## Crystals of space group Fm-3m and their calculated effective hole mass, longitudinal speed of sound and bulk modulus

Listed in this table are 6 crystals of space group Fm-3m, together with their effective hole mass, longitudinal speed of sound and bulk modulus. All values were calculated with LDA using VASP.

```
crystal    hole mass (mₑ)  longitudinal speed of sound (km/s)  bulk modulus (GPa)
Mg6SiTe2C            0.24                                5.49                60.4
BaCaLi2H6            0.28                                6.17                50.2
Ba2ZrTiO6            1.11                                7.25               184.4
BaSrZr2O6            1.18                                7.27               175.8
Cs2NaBiF6            5.20                                3.65                46.1
Tl2TeCl6             5.33                                2.78                28.1
```

At the upper end of the range in bulk modulus stands Ba2ZrTiO6, with 184.4 GPa. At the lower end stands Tl2TeCl6, with 28.1 GPa. As a rule, the longitudinal speed of sound and the bulk modulus rise together in this table, although individual crystals may depart from this. Compare BaCaLi2H6 and Mg6SiTe2C: the longitudinal speed of sound is higher for BaCaLi2H6 (6.17 km/s against 5.49 km/s), whereas the bulk modulus of BaCaLi2H6 is lower (50.2 GPa against 60.4 GPa). This does not follow the tendency. Of the crystals listed, 3 contain barium. Their mean bulk modulus is 136.8 GPa, compared with 44.9 GPa for the others.